Calculated band gaps of crystals that contain titanium

For 14 crystals that contain titanium I computed band gaps at the MS2 level in VASP. The table gives the values. The geometries had been relaxed with PBEsol before I ran these calculations. The mean atomic mass is not a result of the calculations. It follows directly from the formula.

| crystal | structure | mean atomic mass (u) | band gap (eV) |
|---|---|---|---|
| TiSi2O6 | C222 | 22.2 | 4.596 |
| Mg2TiGeO6 | R3 | 26.5 | 3.675 |
| TiO2 | I4_1/amd | 26.6 | 2.509 |
| TiGe2O6 | C2 | 32.1 | 4.494 |
| HfTiSi2O8 | I-4m2 | 34.2 | 3.029 |
| BaCaTi2O6 | I-42m | 36.9 | 2.358 |
| TiNbN2 | P4/mmm | 42.2 | 0.000 |
| TiNb2N3 | P-3m1 | 45.9 | 0.000 |
| HfTiO4 | P2_1 | 48.4 | 2.827 |
| Ti5NiSiPbB | Pm | 60.5 | 0.000 |
| TiNb2C | P6_3/mmc | 61.4 | 0.000 |
| TiSnPb2O6 | Pmm2 | 67.7 | 2.367 |
| TiMo3Ge8 | Pm | 76.4 | 0.000 |
| Ti3PtGe4 | Pm | 78.7 | 0.000 |

With band gaps of 2.358 eV and 2.367 eV, BaCaTi2O6 and TiSnPb2O6 are nearly alike in this respect, but not in mean atomic mass, which is 36.9 u and 67.7 u. Sorting by band gap shows a tendency: the crystals with a larger band gap mostly have a lower mean atomic mass. This does not hold for TiSnPb2O6 and TiNbN2. Although TiSnPb2O6 has the larger band gap (2.367 eV against 0.000 eV), its mean atomic mass of 67.7 u is higher than that of TiNbN2, 42.2 u. The mean band gap is 3.232 eV for the 8 crystals that contain oxygen and 0.000 eV for those that do not.